Below are 12 crystals of space group P2/m that contain oxygen. Their formation energy, Young's modulus, Poisson's ratio and transverse speed of sound were calculated with MACE-MPA-0. The program was MACE 0.3.16.

```
crystal     formation energy (eV/atom)  Young's modulus (GPa)  Poisson's ratio  transverse speed of sound (km/s)
Zr2HfNbO8                      -3.2545                    250             0.33                               3.6
Hf3NbO8                        -3.4188                    232             0.32                               3.3
AlGaCu2O4                      -1.8236                    165             0.31                               3.4
SrZrNbPbO6                     -2.7229                    155             0.32                               3.0
MgZn4CdO6                      -1.5792                    143             0.35                               2.9
Y4PClO4                        -3.1038                    133             0.27                               3.3
Cd4SiSnO8                      -1.6082                    123             0.35                               2.6
HfCd4SnO8                      -1.8386                    118             0.35                               2.4
AlIn3Cu4O8                     -1.4595                    111             0.35                               2.6
GaInAg2O4                      -1.2544                    110             0.34                               2.4
Ba4SnPbO8                      -2.2044                     89             0.31                               2.3
BaSrBi4O12                     -1.5280                     68             0.32                               2.0
```

Compare the formation energy with the Young's modulus. Where the formation energy is higher, the Young's modulus tends to be lower. Compare MgZn4CdO6 with Ba4SnPbO8. MgZn4CdO6 has a formation energy of -1.5792 eV/atom, Ba4SnPbO8 one of -2.2044 eV/atom. Still, MgZn4CdO6 has a higher Young's modulus, with 143 GPa against 89 GPa.

AlGaCu2O4 and Y4PClO4 are another exception. AlGaCu2O4 has the higher formation energy, with -1.8236 eV/atom against -3.1038 eV/atom. Yet its Young's modulus of 165 GPa is higher than that of Y4PClO4, which is 133 GPa. 3 crystals in the table contain niobium. Their mean formation energy is -3.1321 eV/atom. The mean for the others is -1.8222 eV/atom. The formation energy ranges from -3.4188 eV/atom for Hf3NbO8 to -1.2544 eV/atom for GaInAg2O4.